I calculated the formation energy, lattice parameter a and density of 12 crystals with the Heusler structure with PBEsol, using VASP 6.6.1, and put the results in the table below. I didn't compute the mean atomic mass. It is simply worked out from the formula.

| crystal | formation energy (eV/atom) | mean atomic mass (u) | a (Å) | density (g/cm³) |
|---|---|---|---|---|
| Li2SnPb | -0.33 | 85 | 6.9382 | 6.76 |
| ScGaAg2 | -0.34 | 83 | 6.4944 | 8.01 |
| TiAlAu2 | -0.48 | 117 | 6.3742 | 12.02 |
| HfInCu2 | -0.21 | 105 | 6.3106 | 11.11 |
| NbAgRu2 | 0.20 | 101 | 6.2246 | 11.10 |
| NbAlRu2 | -0.64 | 81 | 6.1233 | 9.32 |
| NiCu2Sn | 0.00 | 76 | 5.9779 | 9.47 |
| LiZn2Rh | -0.38 | 60 | 5.9393 | 7.63 |
| CrRu2Si | -0.41 | 71 | 5.8567 | 9.33 |
| MnAlCu2 | -0.11 | 52 | 5.8460 | 6.95 |
| Co2NiSn | 0.02 | 74 | 5.8453 | 9.82 |
| BeAlCo2 | -0.44 | 38 | 5.4216 | 6.41 |

I see a tendency for a higher mean atomic mass to come with a larger lattice parameter a, with a few entries that don't follow it. I'd point to TiAlAu2 and Li2SnPb as one exception. The mean atomic mass is 117 u for TiAlAu2 and 85 u for Li2SnPb, while the lattice parameter a is 6.3742 Å for TiAlAu2 and 6.9382 Å for Li2SnPb, so the lattice parameter a of TiAlAu2 is smaller despite its higher mean atomic mass.

HfInCu2 and ScGaAg2 break the trend as well. HfInCu2 has the higher mean atomic mass of the two (105 u vs. 83 u), but its lattice parameter a of 6.3106 Å is smaller than the 6.4944 Å I get for ScGaAg2. Of all the entries, Li2SnPb comes out with the largest lattice parameter a (6.9382 Å), while the smallest lattice parameter a belongs to BeAlCo2 (5.4216 Å).